# Computed minimum direct gaps, crystals that contain silver

The table below lists the minimum direct gaps of 8 crystals that contain silver, which we calculate with PBEsol+D3(BJ) in GPAW. We take the structures from an earlier relaxation with PBE. Unlike the other values, the mean atomic mass follows directly from the formula.

| crystal | structure | mean atomic mass (u) | minimum direct gap (eV) |
|---|---|---|---|
| Ag2IBr | P4/nmm | 106 | 2.2 |
| Na2Ag2BrCl3 | Pmm2 | 56 | 2.1 |
| AgSbS2 | C2/c | 73 | 1.4 |
| RbAgAu6S4 | Cm | 125 | 1.0 |
| ZnAg2SiSe4 | I-4 | 78 | 0.7 |
| Na4Ag2SbAs | Amm2 | 63 | 0.6 |
| CeAg2As2 | P-3m1 | 101 | 0.5 |
| Ag2ICl | R-3m | 95 | 0.5 |

We find no clear link between mean atomic mass and minimum direct gap in these data.